This table contains calculated values of density of states near the Fermi level, formation energy, elastic constant C44 and mean nearest-neighbour distance for 17 crystals of three elements. All calculations were done in the unnamed code using HSE06.

| crystal | structure | DOS within 0.2 eV of the Fermi level (states/eV per atom) | formation energy (eV/atom) | C44 (GPa) | mean nearest-neighbour distance (Å) |
|---|---|---|---|---|---|
| Al3Rh2Ru | P4/mmm | 0.175 | −1.2384 | 119.59 | 2.548 |
| Al2NiRh | Heusler | 0.479 | −0.9632 | 112.44 | 2.536 |
| Al2NiAg | Heusler | 0.173 | −0.2866 | 74.37 | 2.625 |
| TiAlPt2 | P4/mmm | 0.349 | −1.1017 | 114.38 | 2.667 |
| NbCu6Mo | P4/mmm | 0.327 | 0.2988 | 112.74 | 2.554 |
| Y3Zn2Pd | P4/mmm | 0.522 | −0.6164 | 36.86 | 3.060 |
| NbAl5Ni2 | I4/mmm | 0.182 | −0.6014 | 110.18 | 2.482 |
| NbWMo2 | F-43m | 0.364 | −0.0666 | 93.55 | 2.750 |
| AlGa2Co2 | P-3m1 | 0.552 | −0.0837 | 59.09 | 2.395 |
| Ta3MoN4 | P-6m2 | 0.307 | −1.0280 | 211.61 | 2.201 |
| TaRuGe | P-6m2 | 0.358 | −0.4891 | 72.49 | 2.589 |
| InCuSn | half-Heusler | 0.322 | −0.0235 | 23.45 | 2.768 |
| V6CN2 | P-31m | 0.339 | −0.9539 | 156.86 | 1.972 |
| V2FeMo | Heusler | 0.239 | 0.1381 | 98.48 | 2.546 |
| Y3Zn2Cu | P4/mmm | 0.658 | −0.3427 | 39.70 | 3.063 |
| TaW2N3 | R32 | 0.392 | −0.4399 | 172.20 | 2.190 |
| HfTiAl4 | F-43m | 0.209 | −0.4304 | 95.95 | 2.744 |

There is a tendency for the elastic constant C44 to be lower in crystals whose mean nearest-neighbour distance is larger. One exception is TiAlPt2. Its mean nearest-neighbour distance is larger than that of AlGa2Co2 (2.667 Å against 2.395 Å), but its elastic constant C44, 114.38 GPa, is higher than that of AlGa2Co2, 59.09 GPa. Of all crystals in the table, Ta3MoN4 has the highest elastic constant C44, at 211.61 GPa. InCuSn has the lowest, at 23.45 GPa.